Table of band gap, ionisation energy and electron affinity for films that contain phosphorus

Listed are 6 films that contain phosphorus with their band gap, ionisation energy and electron affinity, all calculated with RPBE+D3 as implemented in VASP 6.6.1. Before these calculations, all structures had been relaxed with PBE.

<table>
<tr><th>crystal</th><th>crystal structure</th><th>film</th><th>band gap (eV)</th><th>ionisation energy (eV)</th><th>electron affinity (eV)</th></tr>
<tr><td>K4BeAsP(11-20)</td><td>R3m</td><td>5.7 Å</td><td>0.4</td><td>1.9</td><td>1.5</td></tr>
<tr><td>AlInAsP(11-20)</td><td>R3m</td><td>4.1 Å</td><td>2.0</td><td>5.5</td><td>3.5</td></tr>
<tr><td>Al3In3Sb2AsP3(10-10)</td><td>P31m</td><td>6.3 Å</td><td>0.6</td><td>5.0</td><td>4.4</td></tr>
<tr><td>Li3PSe4(100)</td><td>I-42m</td><td>14.9 Å</td><td>1.4</td><td>5.3</td><td>3.9</td></tr>
<tr><td>AlIn2As2P(010)</td><td>Cm</td><td>6.3 Å</td><td>0.7</td><td>5.1</td><td>4.4</td></tr>
<tr><td>Al3AsP2(11-20)</td><td>P3m1</td><td>3.9 Å</td><td>2.2</td><td>5.8</td><td>3.6</td></tr>
</table>

Band gaps and ionisation energies put the crystals in one and the same order.